## Computed surface energy and mean nearest-neighbour distance for films with (010) faces

Listed here are surface energy and mean nearest-neighbour distance for 9 films with (010) faces. The values were obtained from calculations with MACE-MPA-0 in MACE.

| crystal | crystal structure | film | surface energy (J/m²) | mean nearest-neighbour distance (Å) |
|---|---|---|---|---|
| Nb2W3(010) | Fmmm | 4.5 Å | 2.639 | 2.655 |
| Al2O3(010) | Pbcn | 4.8 Å | 1.812 | 1.820 |
| ZrPtSi2(010) | Pmn2_1 | 11.5 Å | 1.718 | 2.551 |
| TiCoSi4(010) | Amm2 | 6.9 Å | 1.338 | 2.365 |
| HfMoAs4(010) | Cm | 8.4 Å | 1.288 | 2.561 |
| La2Al6AuPt(010) | Cm | 8.7 Å | 1.162 | 2.653 |
| SrCaNi4As4(010) | C2/m | 8.2 Å | 0.821 | 2.451 |
| Li2ScBiS4(010) | C2/m | 7.6 Å | 0.473 | 2.456 |
| GaIn2Sb2As(010) | Imm2 | 6.6 Å | 0.388 | 2.674 |

Of the listed crystals, Nb2W3(010) has the highest surface energy, at 2.639 J/m², and GaIn2Sb2As(010) the lowest, at 0.388 J/m². No clear relation between the surface energy and the mean nearest-neighbour distance is seen in this table. The 3 crystals that contain arsenic have a mean surface energy of 0.832 J/m², against 1.524 J/m² for the remaining crystals.